# On the ionisation energy, band gap, electron affinity and surface energy of films with (100) faces

Set out below are the ionisation energy, band gap, electron affinity and surface energy of 10 films with (100) faces. Every value was calculated with the unnamed plane-wave code, using r2SCAN+D3(BJ).

| crystal | crystal structure | film | ionisation energy (eV) | band gap (eV) | electron affinity (eV) | surface energy (J/m²) |
|---|---|---|---|---|---|---|
| SrCaO4(100) | I422 | 12.1 Å | 3.97 | 2.9 | 1.04 | 1.27 |
| SrO2(100) | Cmcm | 7.7 Å | 4.30 | 3.0 | 1.35 | 0.53 |
| KLaHf2O6(100) | I-42m | 11.4 Å | 6.19 | 4.3 | 1.89 | 1.47 |
| Sr2HfSnO6(100) | I4/m | 5.6 Å | 5.62 | 3.6 | 2.06 | 1.42 |
| GaAlN2(100) | P-4m2 | 14.1 Å | 5.84 | 2.6 | 3.25 | 2.52 |
| SiC(100) | C2/m | 10.0 Å | 4.31 | 1.0 | 3.36 | 1.57 |
| ZrTiO4(100) | I-4m2 | 5.8 Å | 6.91 | 3.0 | 3.86 | 1.04 |
| BaBiClO2(100) | Cmcm | 11.6 Å | 6.23 | 2.3 | 3.93 | 1.04 |
| ZnO(100) | P4_2/mnm | 11.0 Å | 5.77 | 1.4 | 4.36 | 0.94 |
| V2O5(100) | Pmmn | 5.3 Å | 8.59 | 2.7 | 5.84 | 0.49 |

The electron affinity ranges from 1.04 eV for SrCaO4(100) to 5.84 eV for V2O5(100). The ionisation energy and the electron affinity broadly rise together: where the one is higher, the other is usually larger as well. The tendency does not hold for KLaHf2O6(100) and SiC(100). Although the ionisation energy of KLaHf2O6(100) is higher (6.19 eV as against 4.31 eV), its electron affinity of 1.89 eV is smaller than the 3.36 eV of SiC(100). A mean electron affinity of 1.48 eV is found for the 3 crystals that contain strontium, and one of 3.78 eV for the remaining crystals.